Films with (110) faces: mean nearest-neighbour distance and surface energy

Calculations with PET-OMat-S in UPET supplied the mean nearest-neighbour distance and surface energy shown for the 9 films with (110) faces in this table.

| crystal | crystal structure | film | mean nearest-neighbour distance (Å) | surface energy (J/m²) |
|---|---|---|---|---|
| AlN(110) | zinc blende | 9.3 Å | 1.856 | 2.3 |
| CoSi2(110) | P4/mmm | 9.5 Å | 2.295 | 1.0 |
| AlAs(110) | zinc blende | 14.2 Å | 2.464 | 0.7 |
| CdS(110) | zinc blende | 8.4 Å | 2.508 | 0.3 |
| Al3InCu2(110) | Fmm2 | 4.3 Å | 2.535 | 0.9 |
| TiAlRu2(110) | P4/mmm | 4.3 Å | 2.535 | 2.3 |
| Mo(110) | bcc | 4.4 Å | 2.561 | 2.6 |
| GaIr(110) | CsCl type | 6.5 Å | 2.606 | 1.2 |
| GePb(110) | zinc blende | 9.1 Å | 2.796 | 0.5 |

No consistent pattern links the mean nearest-neighbour distance to the surface energy among these crystals.